# Table: density and mean nearest-neighbour distance for crystals of space group I-42m

Runs with PBE in CP2K give the density and mean nearest-neighbour distance of 18 crystals of space group I-42m shown below. Mean atomic masses come from the chemical formulas, not from the calculations. As a rule, PBE gives slightly larger volumes than experiment and hence slightly lower densities.

```json
[
  {"crystal": "ZnCu2SiTe4", "density (g/cm³)": 5.429, "mean nearest-neighbour distance (Å)": 2.61, "mean atomic mass (u)": 91},
  {"crystal": "Zr2HfTiSe8", "density (g/cm³)": 5.982, "mean nearest-neighbour distance (Å)": 2.59, "mean atomic mass (u)": 87},
  {"crystal": "HfZnCu2Se4", "density (g/cm³)": 5.999, "mean nearest-neighbour distance (Å)": 2.47, "mean atomic mass (u)": 86},
  {"crystal": "BaHf2PbO6", "density (g/cm³)": 9.150, "mean nearest-neighbour distance (Å)": 2.24, "mean atomic mass (u)": 80},
  {"crystal": "Cu2ZnSnSe4", "density (g/cm³)": 5.347, "mean nearest-neighbour distance (Å)": 2.48, "mean atomic mass (u)": 78},
  {"crystal": "TiZnCu2Se4", "density (g/cm³)": 5.048, "mean nearest-neighbour distance (Å)": 2.45, "mean atomic mass (u)": 70},
  {"crystal": "Ga4As3P", "density (g/cm³)": 4.799, "mean nearest-neighbour distance (Å)": 2.44, "mean atomic mass (u)": 67},
  {"crystal": "CsLuSn2O6", "density (g/cm³)": 7.490, "mean nearest-neighbour distance (Å)": 2.23, "mean atomic mass (u)": 64},
  {"crystal": "TiCu2HgS4", "density (g/cm³)": 5.029, "mean nearest-neighbour distance (Å)": 2.35, "mean atomic mass (u)": 63},
  {"crystal": "ZrHf3O8", "density (g/cm³)": 9.267, "mean nearest-neighbour distance (Å)": 2.05, "mean atomic mass (u)": 63},
  {"crystal": "Zr3HfS8", "density (g/cm³)": 4.667, "mean nearest-neighbour distance (Å)": 2.52, "mean atomic mass (u)": 59},
  {"crystal": "Zr2HfTiS8", "density (g/cm³)": 4.475, "mean nearest-neighbour distance (Å)": 2.45, "mean atomic mass (u)": 55},
  {"crystal": "ZrZnCu2S4", "density (g/cm³)": 4.195, "mean nearest-neighbour distance (Å)": 2.35, "mean atomic mass (u)": 51},
  {"crystal": "Zr2HfTiO8", "density (g/cm³)": 6.617, "mean nearest-neighbour distance (Å)": 1.99, "mean atomic mass (u)": 45},
  {"crystal": "Li2Cu2SnS4", "density (g/cm³)": 3.507, "mean nearest-neighbour distance (Å)": 2.43, "mean atomic mass (u)": 43},
  {"crystal": "Zr2TiSnO8", "density (g/cm³)": 5.727, "mean nearest-neighbour distance (Å)": 2.00, "mean atomic mass (u)": 40},
  {"crystal": "Zr3TiO8", "density (g/cm³)": 5.466, "mean nearest-neighbour distance (Å)": 2.00, "mean atomic mass (u)": 37},
  {"crystal": "K3NbO8", "density (g/cm³)": 2.910, "mean nearest-neighbour distance (Å)": 1.87, "mean atomic mass (u)": 28}
]
```

Sorting by mean atomic mass roughly sorts by mean nearest-neighbour distance too: the higher the mean atomic mass, the larger the mean nearest-neighbour distance, on the whole. Compare BaHf2PbO6 with Zr3HfS8: the mean atomic mass of BaHf2PbO6 is higher at 80 u (against 59 u), but its mean nearest-neighbour distance of 2.24 Å is smaller than the 2.52 Å of Zr3HfS8. Compare also ZrHf3O8 with Li2Cu2SnS4: the higher mean atomic mass belongs to ZrHf3O8 at 63 u, against 43 u for Li2Cu2SnS4, yet ZrHf3O8 has the smaller mean nearest-neighbour distance, 2.05 Å against 2.43 Å. The mean nearest-neighbour distance is largest for ZnCu2SiTe4, at 2.61 Å, and smallest for K3NbO8, at 1.87 Å. The mean nearest-neighbour distance climbs through the series Zr2HfTiO8 1.99 Å, Zr2HfTiS8 2.45 Å, Zr2HfTiSe8 2.59 Å, one group step at a time.